Calculated formation energy and band gap for crystals of three elements

For 8 crystals of three elements the formation energy and band gap were computed with HSE06, using VASP, and the results are listed below. The mean atomic mass in the table is not a calculated result. It follows directly from the formula.

| crystal | structure | mean atomic mass (u) | formation energy (eV/atom) | band gap (eV) |
|---|---|---|---|---|
| Lu2GeTe | I-42d | 137.54 | −0.710 | 0.95 |
| Ba2MgAs2 | Cmc2_1 | 89.76 | −1.220 | 1.50 |
| HfZnN2 | I4_1/amd | 67.97 | −1.082 | 2.14 |
| SrMg2As2 | P-3m1 | 57.21 | −1.109 | 1.96 |
| Sc2TeS2 | Immm | 56.33 | −1.892 | 1.63 |
| ZrNiO3 | R-3 | 39.58 | −2.693 | 4.72 |
| ZnBeO2 | I-42d | 26.60 | −2.176 | 4.57 |
| K5Li3O4 | P-43m | 23.36 | −0.999 | 3.48 |

The largest band gap in the table belongs to ZrNiO3 (4.72 eV), and the smallest to Lu2GeTe (0.95 eV). Crystals with a higher mean atomic mass tend to have a smaller band gap, though this is a tendency rather than a strict rule. An example that does not fit is HfZnN2 against Sc2TeS2: 67.97 u against 56.33 u in mean atomic mass, but 2.14 eV against 1.63 eV in band gap, so the band gap of HfZnN2 is larger. Averaged over the 3 entries that contain oxygen, the band gap is 4.26 eV, compared with 1.64 eV for the remaining ones.